For 9 films with (111) faces, the mean nearest-neighbour distance, ionisation energy, surface energy and minimum direct gap given here were computed with r2SCAN, using the unnamed plane-wave code.

| crystal | crystal structure | film | mean nearest-neighbour distance (Å) | ionisation energy (eV) | surface energy (J/m²) | minimum direct gap (eV) |
|---|---|---|---|---|---|---|
| Mg2C(111) | antifluorite | 9.4 Å | 2.3449 | 2.98 | 0.968 | 0.9 |
| YB6(111) | Pm-3m | 4.7 Å | 1.7893 | 4.55 | 1.580 | 0.2 |
| Li2Se(111) | antifluorite | 17.4 Å | 2.5716 | 4.75 | 0.337 | 3.8 |
| Cu2O(111) | Pn-3m | 4.9 Å | 1.8236 | 5.25 | 0.967 | 1.0 |
| Cs2TeCl6(111) | Fm-3m | 12.1 Å | 2.8023 | 6.24 | 0.079 | 3.1 |
| Cs2SnCl6(111) | Fm-3m | 18.6 Å | 2.7241 | 7.13 | 0.084 | 3.3 |
| SrF2(111) | fluorite | 10.2 Å | 2.4881 | 8.09 | 0.441 | 7.3 |
| CaF2(111) | fluorite | 15.7 Å | 2.3472 | 8.50 | 0.495 | 7.8 |
| CdF2(111) | fluorite | 12.7 Å | 2.3333 | 8.60 | 0.476 | 4.2 |

Crystals with a larger minimum direct gap tend to have a higher ionisation energy as well, though the trend is not strict. Not every pair follows it, however. For Li2Se(111) the minimum direct gap is 3.8 eV and for Cs2TeCl6(111) it is 3.1 eV, so Li2Se(111) has the larger minimum direct gap, but its ionisation energy of 4.75 eV is lower than the 6.24 eV found for Cs2TeCl6(111).